# Ionisation energy and minimum direct gap of films with (110) faces

Below are 12 films with (110) faces with their ionisation energy and minimum direct gap. All values were calculated with r2SCAN using GPAW.

<table>
<tr><th>crystal</th><th>crystal structure</th><th>film</th><th>ionisation energy (eV)</th><th>minimum direct gap (eV)</th></tr>
<tr><td>C(110)</td><td>diamond</td><td>5.0 Å, H-capped</td><td>3.53</td><td>2.77</td></tr>
<tr><td>Cs2Te3(110)</td><td>Cmc2_1</td><td>13.7 Å</td><td>4.11</td><td>1.03</td></tr>
<tr><td>PbSe(110)</td><td>rock salt</td><td>11.0 Å</td><td>4.55</td><td>0.33</td></tr>
<tr><td>InAs(110)</td><td>zinc blende</td><td>17.2 Å</td><td>5.08</td><td>0.71</td></tr>
<tr><td>AlAs(110)</td><td>zinc blende</td><td>6.1 Å</td><td>5.60</td><td>0.85</td></tr>
<tr><td>CsCl(110)</td><td>CsCl type</td><td>8.4 Å</td><td>5.65</td><td>5.07</td></tr>
<tr><td>BP(110)</td><td>zinc blende</td><td>9.6 Å</td><td>5.77</td><td>1.78</td></tr>
<tr><td>Si3Ge(110)</td><td>Pmma</td><td>4.1 Å, H-capped</td><td>5.90</td><td>3.21</td></tr>
<tr><td>NaI(110)</td><td>rock salt</td><td>9.1 Å</td><td>5.96</td><td>3.99</td></tr>
<tr><td>CdSe(110)</td><td>zinc blende</td><td>8.7 Å</td><td>5.99</td><td>1.76</td></tr>
<tr><td>TiSnS4(110)</td><td>Imma</td><td>7.5 Å</td><td>6.40</td><td>0.88</td></tr>
<tr><td>SnO2(110)</td><td>rutile</td><td>10.1 Å</td><td>7.57</td><td>1.34</td></tr>
</table>

In this table the minimum direct gap and the ionisation energy show no clear relation. Values of ionisation energy range from 3.53 eV for C(110) to 7.57 eV for SnO2(110).